## Computed volume per atom, density and formation energy of crystals that contain lanthanum

We calculated volume per atom, density and formation energy for 10 crystals that contain lanthanum with PBE in SIESTA 5.4.2, and the results are collected in the table below. The mean atomic mass in the table is not a calculated result. It follows directly from the formula.

```
crystal     structure  mean atomic mass (u)  volume per atom (Å³)  density (g/cm³)  formation energy (eV/atom)
Li3La3Si4        Amm2                 54.99                23.391              3.9                       -0.23
LiLa3In4         I4mm                110.37                29.698              6.2                       -0.44
NaLaBi         I4/mmm                123.63                36.523              5.6                       -0.46
La2Be3P4        P-6m2                 47.64                22.212              3.6                       -0.64
LiLaPbP2         Pmmm                 83.00                22.594              6.1                       -0.72
LaIr3SiGe    P6_3/mmc                136.05                17.637             12.8                       -0.76
LaIr3SiGe      P6/mmm                136.05                17.626             12.8                       -0.78
LaFePtSi2       I-4m2                 89.20                17.350              8.5                       -0.79
La2CdPtGe2      P-6m2                121.76                24.901              8.1                       -0.82
LaYH2O4            Pm                 36.73                12.442              4.9                       -2.65
```

Of all the crystals listed, Li3La3Si4 has the highest formation energy (-0.23 eV/atom) and LaYH2O4 the lowest (-2.65 eV/atom). Sorting by volume per atom mostly sorts by formation energy as well: crystals with a larger volume per atom generally show a higher formation energy. The trend breaks for La2CdPtGe2 and La2Be3P4. With 24.901 Å³ against 22.212 Å³, the volume per atom of La2CdPtGe2 is larger, while its formation energy of -0.82 eV/atom is lower than the -0.64 eV/atom of La2Be3P4. PBE usually gives volumes slightly larger than measured, so densities come out slightly too low.